**Crystals that contain oxygen: band gaps**

For 15 crystals that contain oxygen I have put together the band gaps below. None of these numbers are measured. They come from revPBE calculations run in GPAW. The structures were not relaxed with the same method. That step had been done with PBEsol beforehand. The mean atomic mass is fixed by the formula, so it is not something the calculations produced.

```json
[
  {"crystal": "GeO2", "structure": "I4_1/amd", "mean atomic mass (u)": 34.88, "band gap (eV)": 2.445},
  {"crystal": "NiO", "structure": "P4_2/mmc", "mean atomic mass (u)": 37.35, "band gap (eV)": 0.000},
  {"crystal": "NbVO4", "structure": "Cmmm", "mean atomic mass (u)": 34.64, "band gap (eV)": 0.000},
  {"crystal": "NaO2", "structure": "Pnnm", "mean atomic mass (u)": 18.33, "band gap (eV)": 0.000},
  {"crystal": "Zr3SiO8", "structure": "P2/m", "mean atomic mass (u)": 35.81, "band gap (eV)": 2.733},
  {"crystal": "LaScHf2O7", "structure": "C2/c", "mean atomic mass (u)": 59.35, "band gap (eV)": 4.427},
  {"crystal": "Ce2O3", "structure": "P-3m1", "mean atomic mass (u)": 65.65, "band gap (eV)": 0.000},
  {"crystal": "SiGeN2O", "structure": "P2_1", "mean atomic mass (u)": 28.95, "band gap (eV)": 3.912},
  {"crystal": "Fe4TeSeO12", "structure": "Cmmm", "mean atomic mass (u)": 34.55, "band gap (eV)": 0.000},
  {"crystal": "ZrTiGe2O8", "structure": "Immm", "mean atomic mass (u)": 34.36, "band gap (eV)": 1.521},
  {"crystal": "Na2SeO3", "structure": "P321", "mean atomic mass (u)": 28.82, "band gap (eV)": 4.107},
  {"crystal": "BaSr2TiCrO8", "structure": "R3m", "mean atomic mass (u)": 41.57, "band gap (eV)": 1.470},
  {"crystal": "WMoO6", "structure": "Pmm2", "mean atomic mass (u)": 46.97, "band gap (eV)": 0.236},
  {"crystal": "FeAsO3", "structure": "R3m", "mean atomic mass (u)": 35.75, "band gap (eV)": 0.000},
  {"crystal": "TiO", "structure": "C2/m", "mean atomic mass (u)": 31.93, "band gap (eV)": 0.000}
]
```

The 3 crystals that contain germanium have a mean band gap of 2.626 eV, the others one of 1.081 eV. If you sort the crystals by band gap, the mean atomic mass jumps around without any clear trend. Expect revPBE band gaps to be smaller than what is measured, as is usually the case.